## Sheets that contain bromine: calculated maximum atomic spin moment and energy above the bulk

Listed below are the maximum atomic spin moment and energy above the bulk of 9 sheets that contain bromine, as calculated using PBE+D3(BJ) and the VASP code.

```
crystal            form  max. spin moment of an atom (μB)  energy above the bulk (J/m²)
VAsBr          3 layers                               0.7                         0.698
NbVAs2Br2      2 layers                               1.1                         0.582
Fe2PBr     single layer                               2.4                         0.539
VBiP2Br2       2 layers                               0.5                         0.422
VBrO           2 layers                               1.9                         0.290
V2BrClO2       2 layers                               1.9                         0.286
NiBr2          3 layers                               1.4                         0.267
Ti2Br3Cl3  single layer                               0.8                         0.244
MgCuBr3Cl  single layer                               0.4                         0.222
```

Of all entries, VAsBr shows the highest energy above the bulk, 0.698 J/m², and MgCuBr3Cl the lowest, 0.222 J/m². No clear relation between the maximum atomic spin moment and the energy above the bulk is apparent in these data. The 3 crystals that contain chlorine have a mean energy above the bulk of 0.251 J/m², compared with 0.466 J/m² for the remainder.